For 8 crystals that contain nickel, the table reports the net spin moment per atom and band gap on the k-point mesh, computed at the r2SCAN level in VASP 6.6.1. The crystal structures were relaxed beforehand with PBE+U. Zero stands for any gap under 0.1 eV.

| crystal | structure | net moment per atom (μB) | gap on the k-point mesh (eV) |
|---|---|---|---|
| K2MgNiF6 | P4/mmm | 0.000 | 3.4 |
| RbGaNiF6 | Imma | 0.000 | 3.3 |
| CsNiSi3O8 | C2 | 0.000 | 1.6 |
| ZnNiAg2F7 | Imma | 0.000 | 0.2 |
| Ni2CuAgO4 | P6_3/mmc | 0.250 | 0.0 |
| SrNbNi4O8 | P4/m | 0.345 | 0.0 |
| Ca5V4NiO15 | P-3m1 | 0.146 | 0.0 |
| Ni2AsO5 | I4_1/amd | 0.375 | 0.0 |

As a tendency, the band gap on the k-point mesh is smaller for crystals whose net spin moment per atom is larger. Separating the 5 crystals that contain oxygen from the others gives mean values of the net spin moment per atom of 0.223 μB and 0.000 μB, respectively.